Table of density and formation energy for crystals that contain aluminium

Listed here are 14 crystals that contain aluminium with their density and formation energy. The values come from calculations with PET-MAD-S 1.6, run in UPET 0.3.1.

```
crystal              density (g/cm³)  formation energy (eV/atom)
GaAl3N4 (P3m1)                   4.0                      -1.401
Cs2LiAlI6 (P4/mmm)               4.4                      -1.380
Zr10AlGaSn6 (P-31m)              7.4                      -0.706
Al3GaInP5 (Imm2)                 3.3                      -0.609
AlGa3InP5 (R3m)                  3.9                      -0.512
Al5In3As8 (P3m1)                 4.5                      -0.495
AlGa4InAs6 (C222)                5.1                      -0.451
AlIn5P2N4 (Cm)                   5.7                      -0.245
AlIn5As2N4 (Cm)                  6.2                      -0.194
Al2Mo (I4/mmm)                   5.5                      -0.172
Al3CuAg (P3m1)                   5.2                      -0.050
Mg14AlBi (P-6m2)                 2.6                      -0.011
ZnAl (Cm)                        5.0                       0.033
Al3BSb4 (Pmm2)                   4.6                       0.330
```

In this set, the formation energy does not follow the density in any recognizable way. In this set the formation energy is highest for Al3BSb4 (0.330 eV/atom) and lowest for GaAl3N4 (-1.401 eV/atom). A mean formation energy of -0.736 eV/atom holds for the 5 crystals that contain gallium. For the remaining crystals it is -0.243 eV/atom. As with all calculations of this kind, the results do not show whether each crystal can be made, and some exist only on paper.